## Table of maximum gap near the Fermi level, maximum atomic spin moment and defect formation energy for hydrogen vacancies

Below are 8 hydrogen vacancies. Their maximum gap near the Fermi level, maximum atomic spin moment and defect formation energy were computed at the PBE level with GPAW.

| crystal | crystal structure | defect | max. gap near the Fermi level (eV) | max. spin moment of an atom (μB) | defect formation energy (eV) |
|---|---|---|---|---|---|
| AlH3 | Fd-3m | H vacancy, cell of 63 atoms | 1.03 | 0.078 | 1.3 |
| LiHS | Pcca | H vacancy (site 2 of 2), cell of 47 atoms | 3.22 | 0.408 | 1.6 |
| CaMgH4 | P2_1/m | H vacancy (site 3 of 4), cell of 23 atoms | 0.74 | 0.056 | 1.3 |
| CaCdH4O4 | – | H vacancy (site 1 of 2), sheet, cell of 19 atoms | 2.39 | 0.455 | 2.9 |
| ZnH2O2 | – | H vacancy, sheet, cell of 34 atoms | 2.21 | 0.396 | 2.7 |
| CuAsH2O4 | Pna2_1 | H vacancy (site 1 of 2), cell of 31 atoms | 0.54 | 0.265 | 0.8 |
| LiH | rock salt | H vacancy, cell of 53 atoms | 1.77 | 0.024 | 0.5 |
| K2PtH6 | Fm-3m | H vacancy, cell of 35 atoms | 1.97 | 0.289 | 1.4 |

For the H vacancy in LiHS the maximum gap near the Fermi level is 3.22 eV, the largest value in the table. For the H vacancy in CuAsH2O4 it is 0.54 eV, the smallest value. Compare any two crystals in the table. In most cases, the one with the larger maximum gap near the Fermi level also has the higher defect formation energy. The H vacancy in LiH and the H vacancy in CaMgH4 run against this tendency. Although the H vacancy in LiH has the larger maximum gap near the Fermi level (1.77 eV, compared with 0.74 eV for the H vacancy in CaMgH4), its defect formation energy of 0.5 eV is lower than the 1.3 eV of the H vacancy in CaMgH4.

All defects here carry no charge. The energies refer to exchange of atoms with the pure elements.